## Calculated density of states near the Fermi level and mean nearest-neighbour distance for crystals that contain phosphorus

Calculations with LDA in GPAW give the density of states near the Fermi level and mean nearest-neighbour distance shown here. The set holds 6 crystals that contain phosphorus.

```
crystal	structure	DOS within 0.2 eV of the Fermi level (states/eV per atom)	mean nearest-neighbour distance (Å)
Ba2SbPS6	Fm-3m	0.455	2.53
AlP	NiAs type	0.168	2.50
Al2GaPN2	P3m1	0.102	1.99
TaNbMoP3	P-6	0.414	2.47
SrPd2P2	I4/mmm	0.360	2.50
TaWMoP3	P-6	0.315	2.44
```

Density of states near the Fermi level and mean nearest-neighbour distance tend to move together. Where the density of states near the Fermi level is higher, the mean nearest-neighbour distance is mostly larger. TaNbMoP3 goes against this. Its density of states near the Fermi level is higher than that of AlP, 0.414 states/eV per atom against 0.168 states/eV per atom. Yet its mean nearest-neighbour distance is smaller: 2.47 Å against 2.50 Å.